## Table of effective electron mass and band gap for crystals that contain hafnium

Below, the effective electron mass and band gap are listed for 6 crystals that contain hafnium. These values were obtained from calculations with r2SCAN in VASP.

| crystal | electron mass (mₑ) | band gap (eV) |
|---|---|---|
| HfSi2GeO8 (P1) | 1.985 | 4.545 |
| ZrHf3O8 (P-43m) | 1.041 | 4.860 |
| HfSi2SnO8 (Fmm2) | 0.989 | 4.124 |
| HfSi3PbO9 (P-6c2) | 1.556 | 4.090 |
| HfSiO4 (F-43m) | 0.644 | 5.367 |
| HfO2 (P4_2/nmc) | 0.859 | 5.287 |

Of all crystals listed, HfSi2GeO8 has the largest effective electron mass, at 1.985 mₑ, and HfSiO4 the smallest, at 0.644 mₑ. A tendency can be seen for the effective electron mass to be smaller where the band gap is larger. This does not hold for HfSi2GeO8 and HfSi2SnO8. The band gap of HfSi2GeO8 is larger (4.545 eV against 4.124 eV), but its effective electron mass is larger, at 1.985 mₑ against 0.989 mₑ. Although their band gaps are nearly the same, 4.124 eV for HfSi2SnO8 and 4.090 eV for HfSi3PbO9, the two differ clearly in effective electron mass: 0.989 mₑ for HfSi2SnO8, 1.556 mₑ for HfSi3PbO9.